### Formation energy, transverse speed of sound, lattice parameter a and elastic constant C44 of crystals of space group Pm-3m

CP2K 2026.2 calculations with rev-vdW-DF2 gave the formation energy, transverse speed of sound, lattice parameter a and elastic constant C44 of the 6 crystals of space group Pm-3m tabulated below.

```
crystal  formation energy (eV/atom)  transverse speed of sound (km/s)  a (Å)  C44 (GPa)
Ti3InC                       -0.602                               3.9  4.234       79.1
Ta3InC                       -0.036                               0.4  4.331        5.4
Sc3GaC                       -0.745                               4.6  4.455       79.4
Sc3InC                       -0.750                               4.3  4.528       81.6
Sc3GaSi                      -0.167                               3.5  4.942       21.6
Sc3GaGe                      -0.156                               3.1  4.998       18.6
```

The elastic constant C44 is highest for Sc3InC and lowest for Ta3InC, at 81.6 GPa and 5.4 GPa. The order by elastic constant C44 is the exact reverse of the order by formation energy. Down the group, the elastic constant C44 decreases step by step: Sc3GaC 79.4 GPa, Sc3GaSi 21.6 GPa, Sc3GaGe 18.6 GPa.